## Computed maximum atomic spin moment and density of states near the Fermi level across films that contain cobalt

I run PBE calculations in SIESTA 5.4.2 for 19 films that contain cobalt, and the table shows the resulting maximum atomic spin moment and density of states near the Fermi level. The geometries are those relaxed with PBEsol, a separate step with another method.

| crystal | crystal structure | film | max. spin moment of an atom (μB) | DOS within 0.2 eV of the Fermi level (states/eV per atom) |
|---|---|---|---|---|
| CoRh(10-11) | R-3m | 6.7 Å | 1.8 | 1.50 |
| AlCo2Pt(110) | Pmmm | 4.3 Å | 1.6 | 1.33 |
| MnFeCo(100) | Fmm2 | 4.1 Å | 3.7 | 1.31 |
| CoPd(11-20) | WC type | 7.9 Å | 2.1 | 1.19 |
| CoNiCu(110) | I4mm | 5.2 Å | 1.9 | 1.17 |
| Co3Pd(100) | Imm2 | 3.9 Å | 2.0 | 1.17 |
| Co3Ge2(11-20) | P-6m2 | 5.8 Å | 1.1 | 1.09 |
| Co6Ir(100) | C2/m | 8.2 Å | 1.8 | 1.06 |
| Co2Cu(001) | P2/m | 18.2 Å | 1.7 | 1.05 |
| MnFeCo2(010) | Imm2 | 6.0 Å | 3.4 | 1.03 |
| FeCo2WP2(100) | Pmn2_1 | 3.6 Å | 2.3 | 1.00 |
| Co3W(0001) | P6_3/mmc | 6.1 Å | 0.7 | 0.98 |
| Ta2CoMo(110) | Heusler | 6.6 Å | 1.0 | 0.98 |
| CoCu3(001) | C2/c | 5.3 Å | 1.7 | 0.89 |
| AlCoCu(110) | half-Heusler | 9.7 Å | 1.1 | 0.83 |
| AlFeCo2(110) | Heusler | 6.0 Å | 2.8 | 0.82 |
| FeCoB(010) | Ima2 | 10.0 Å | 2.8 | 0.80 |
| Co2Pd4Si3(010) | Amm2 | 10.3 Å | 0.9 | 0.64 |
| FeCo(110) | CsCl type | 11.9 Å | 2.9 | 0.59 |

MnFeCo(100) has the largest maximum atomic spin moment in the table, 3.7 μB, and Co3W(0001) the smallest, 0.7 μB. Between the density of states near the Fermi level and the maximum atomic spin moment, this table shows no clear relation. AlCoCu(110) has a maximum atomic spin moment of 1.1 μB and AlFeCo2(110) one of 2.8 μB, although their density of states near the Fermi level is almost the same (0.83 states/eV per atom and 0.82 states/eV per atom). Averaged over the crystals that contain iron, 6 in all, the maximum atomic spin moment is 3.0 μB. For the rest it is 1.5 μB.